**Crystals of space group F-43m compared by volume per atom and density**

For 10 crystals of space group F-43m we calculated the volume per atom and density with MACE-MPA-0, running MACE, and the results are summarised below. The mean atomic mass is not a calculated result but follows from the formula.

\begin{tabular}{lrrr}
\hline
crystal & mean atomic mass (u) & volume per atom (Å³) & density (g/cm³) \\
\hline
YTaW4 & 167.5 & 18.692 & 14.88 \\
ZrZnIr4 & 154.2 & 16.420 & 15.60 \\
TaNb5 & 107.6 & 18.867 & 9.47 \\
CuRu2P2I2 & 83.1 & 22.043 & 6.26 \\
MgCu4Sn & 66.2 & 14.906 & 7.37 \\
CdZnS2 & 60.5 & 23.137 & 4.34 \\
MnCoNi2 & 57.8 & 11.416 & 8.41 \\
ZrAlFe4 & 56.9 & 13.466 & 7.02 \\
CaZrSnPbO6 & 55.3 & 14.174 & 6.48 \\
Be4TeO7 & 23.0 & 9.368 & 4.07 \\
\hline
\end{tabular}

- Of these crystals, CdZnS2 has the largest volume per atom, at 23.137 Å³, whilst Be4TeO7 has the smallest volume per atom, at 9.368 Å³.
- In most cases a crystal with a larger volume per atom also has a higher mean atomic mass.
- Compare CdZnS2 and ZrZnIr4: 23.137 Å³ against 16.420 Å³ for the volume per atom, but 60.5 u against 154.2 u for the mean atomic mass, so the mean atomic mass of CdZnS2 is lower despite its larger volume per atom.
- YTaW4 and TaNb5 have nearly the same volume per atom (18.692 Å³ and 18.867 Å³) but clearly different mean atomic masses (167.5 u and 107.6 u).